Below, 17 crystals of space group R3m that contain silicon are compared by their elastic constant C44 and elastic constant C33. Every entry is a calculated result, obtained with PET-OMAD-S in UPET.

```
crystal     C44 (GPa)  C33 (GPa)
Si3Pb2C5        61.77     347.35
SiGe9           36.69     134.86
MgSiGe          28.87      89.07
Na4HgRh2Si      11.84      39.89
Ag4HgRh2Si      20.60     214.61
LiSiGe          16.57      44.96
Cd4HgRh2Si      12.69      66.43
Si9C            48.05     215.82
ZrSi4GeN8      171.60     491.77
Si3Sn2Pb3       15.99      82.46
SiPb9            8.85      51.66
Mo2Si5C7        66.88     479.41
Si7SnC8        123.53     495.03
SiSn9           16.07      74.61
Si6SnPb         29.97     122.44
Si3GeSnC3       78.22     300.59
TaSiC2          56.13     387.32
```

A higher elastic constant C33 usually goes together with a higher elastic constant C44 in this table. The tendency does not hold for Ag4HgRh2Si and Si6SnPb: Ag4HgRh2Si has the higher elastic constant C33, 214.61 GPa against 122.44 GPa, but a lower elastic constant C44, 20.60 GPa against 29.97 GPa. The tendency is broken once more by Cd4HgRh2Si in comparison with LiSiGe. Of the two, Cd4HgRh2Si shows the higher elastic constant C33, 66.43 GPa as opposed to 44.96 GPa. Its elastic constant C44 of 12.69 GPa is lower than that of LiSiGe, which is 16.57 GPa.